Results for crystals that contain niobium: calculated densities

The table below lists the densities of 15 crystals that contain niobium, calculated with PBE in VASP 6.6.1. The mean atomic mass requires no calculation of the kind reported here, since it is fixed by the chemical formula. Calculations of this type leave open whether all of these crystals can be made. Several of them exist only on paper.

| crystal | structure | density (g/cm³) | mean atomic mass (u) |
|---|---|---|---|
| NbW2C3 | P-3m1 | 12.8 | 82.8 |
| Ta5NbC6 | P-6 | 12.1 | 89.1 |
| TaNb2Ru9 | P4/mmm | 12.0 | 106.4 |
| NbRu4MoC6 | P-6m2 | 9.0 | 55.4 |
| NbPb2BiO6 | P4/mmm | 8.6 | 81.2 |
| HfNbCo4Mo2Si4 | Pm | 8.5 | 67.6 |
| HfNbAlC | P6_3mc | 8.3 | 77.6 |
| NbMoTe3 | P2_1/m | 7.9 | 114.3 |
| TiNbN2 | P-3m1 | 6.7 | 42.2 |
| Ti2NbN2 | R3m | 6.2 | 43.3 |
| NbBiSe4 | Cmmm | 5.9 | 103.0 |
| NbMn2MoO8 | Pm | 5.3 | 35.6 |
| NbMoO4 | I-4m2 | 5.3 | 42.1 |
| Sr4ScNbO8 | C2/m | 4.9 | 44.0 |
| Ti3NbO8 | P2/m | 4.6 | 30.4 |

With a density of 12.8 g/cm³, NbW2C3 stands at the top of the set. Ti3NbO8 stands at the bottom, with 4.6 g/cm³. A positive relation between density and mean atomic mass is apparent. Crystals whose density is higher generally have a higher mean atomic mass, though not in every case.

One departure from the trend concerns NbRu4MoC6 and NbBiSe4. With 9.0 g/cm³ against 5.9 g/cm³, NbRu4MoC6 has the higher density, but its mean atomic mass (55.4 u) is lower than that of NbBiSe4 (103.0 u). The lower density of NbBiSe4 despite its heavier atoms is explained by the room they occupy: the volume per atom is 28.75 Å³, compared with 10.23 Å³ for NbRu4MoC6. Crystals that contain carbon, 4 in number, show a mean density of 10.6 g/cm³, while the others show 6.9 g/cm³.